These are my MACE-MPA-0 results from MACE 0.3.16 for 8 crystals that contain zirconium, listing the volume per atom and formation energy of each.

```
crystal	structure	volume per atom (Å³)	formation energy (eV/atom)
ZrS2	Pca2_1	20.2	-1.40
Zr3TiO8	I4/mmm	11.0	-3.29
SrZr2PbO6	Cmmm	14.5	-2.99
Ba2ZrO4	I4/mmm	17.6	-3.19
Zr3N2O3	Cmc2_1	14.8	-2.63
Zr2HfO6	I4/mmm	11.3	-3.52
ZrHfS3O	Imma	19.7	-1.86
Mg3Zr2O7	I4/mmm	13.6	-2.61
```

ZrS2 has the largest volume per atom in the table at 20.2 Å³, and Zr3TiO8 has the smallest volume per atom at 11.0 Å³. I see a tendency for a higher formation energy to come with a larger volume per atom, with a few entries that don't follow it. One case that doesn't fit is Mg3Zr2O7 compared with Ba2ZrO4. The formation energy of Mg3Zr2O7 is -2.61 eV/atom and that of Ba2ZrO4 is -3.19 eV/atom, but the volume per atom of Mg3Zr2O7 (13.6 Å³) is smaller than the 17.6 Å³ of Ba2ZrO4.